Maximum gap near the Fermi level and outward shift of the neighbours across a set of point defects in crystals that contain silicon

For this exercise we calculated the maximum gap near the Fermi level and outward shift of the neighbours of 6 point defects in crystals that contain silicon with PBE, using SIESTA 5.4.2, and collected the results in the table.

| crystal | crystal structure | defect | max. gap near the Fermi level (eV) | mean outward shift of neighbours (Å) |
|---|---|---|---|---|
| Si3Ge5 | P-43m | Si-on-Ge antisite (next to 4 Ge), cell of 32 atoms | 0.4 | −0.049 |
| Si3N4 | I-43d | N vacancy, cell of 27 atoms | 1.7 | −0.068 |
| SiSn3O8 | Cmmm | O vacancy (next to 3 Sn), cell of 23 atoms | 1.1 | −0.108 |
| TiPtSi | I-4m2 | Pt vacancy, −0.8% biaxial strain in the (001) plane, cell of 23 atoms | 0.6 | −0.141 |
| SnSiO4 | Cmmm | O vacancy (4-fold site), cell of 23 atoms | 1.8 | −0.225 |
| Sc2Si2O7 | C2/m | O vacancy (site 3 of 3), cell of 32 atoms | 2.5 | −0.232 |

Crystals with a larger outward shift of the neighbours mostly have a smaller maximum gap near the Fermi level, although this is a tendency rather than a strict rule. The N vacancy in Si3N4 and the Pt vacancy in TiPtSi go against this. The outward shift of the neighbours is larger for the N vacancy in Si3N4 (−0.068 Å) than for the Pt vacancy in TiPtSi (−0.141 Å), whereas the maximum gap near the Fermi level of the N vacancy in Si3N4, 1.7 eV, is larger than that of the Pt vacancy in TiPtSi, 0.6 eV. The outward shift of the neighbours is largest for the Si-on-Ge antisite in Si3Ge5, at −0.049 Å, and smallest for the O vacancy in Sc2Si2O7, at −0.232 Å. Split the table into the 3 crystals that contain oxygen and the rest. The mean outward shift of the neighbours is −0.188 Å in the first group and −0.086 Å in the second.